For each of 7 crystals of space group P-1 that contain oxygen, the table shows the lattice parameter b, density, effective electron mass and lattice parameter a. These figures were computed with PBEsol, using SIESTA.

```
crystal     b (Å)  density (g/cm³)  electron mass (mₑ)   a (Å)
HfSi2SnO8   5.282              6.7                 0.4  4.5727
HfSiGeSnO8  5.476              6.9                 0.3  4.6030
HfSiSn2O8   4.991              7.7                 0.3  4.9548
WMoO6       5.255              6.0                 0.8  5.1428
MgMoH2O5    5.778              3.2                 3.2  5.6414
MgWH2O5     5.811              4.5                 2.9  5.6616
MgSn3O4     6.027              5.3                 0.5  5.9592
```

HfSiSn2O8 has the highest density in the table, 7.7 g/cm³. The lowest density belongs to MgMoH2O5, at 3.2 g/cm³. In most pairs of crystals, the one with the larger effective electron mass has the lower density. Compare WMoO6 with MgSn3O4. With 0.8 mₑ against 0.5 mₑ, WMoO6 has the larger effective electron mass. Its density, however, is higher, at 6.0 g/cm³ against 5.3 g/cm³.